### Crystals of three elements: band gap, refractive index at 589 nm and extinction coefficient at 589 nm

This table collects calculated band gap, refractive index at 589 nm and extinction coefficient at 589 nm for 7 crystals of three elements, obtained with PBEsol in GPAW.

\begin{tabular}{lrrrr}
\hline
crystal & structure & band gap (eV) & refractive index at 589 nm & extinction coefficient at 589 nm \\
\hline
ZnPb3Se4 & Pm-3m & 0.00 & 4.57 & 2.7 \\
Ca3SiO & Pm-3m & 0.00 & 3.79 & 1.6 \\
CuAsN2 & P1 & 0.00 & 2.27 & 1.1 \\
Cu2SiSe3 & Cc & 0.29 & 3.53 & 1.0 \\
SrVO3 & cubic perovskite & 0.00 & 1.83 & 0.1 \\
Mg3ZnS4 & P-43m & 2.86 & 2.37 & 0.0 \\
MgSiO3 & Cmcm & 4.86 & 1.87 & 0.0 \\
\hline
\end{tabular}

The refractive index at 589 nm of ZnPb3Se4, 4.57, is the highest value in the table, and that of SrVO3, 1.83, is the lowest. The refractive index at 589 nm and the extinction coefficient at 589 nm tend to rise together: a higher refractive index at 589 nm usually goes with a higher extinction coefficient at 589 nm. Mg3ZnS4 goes against this tendency: its refractive index at 589 nm is higher than that of SrVO3 (2.37 against 1.83), yet its extinction coefficient at 589 nm is lower (0.0 against 0.1). As is usual for PBEsol, the calculated band gaps are likely smaller than measured ones.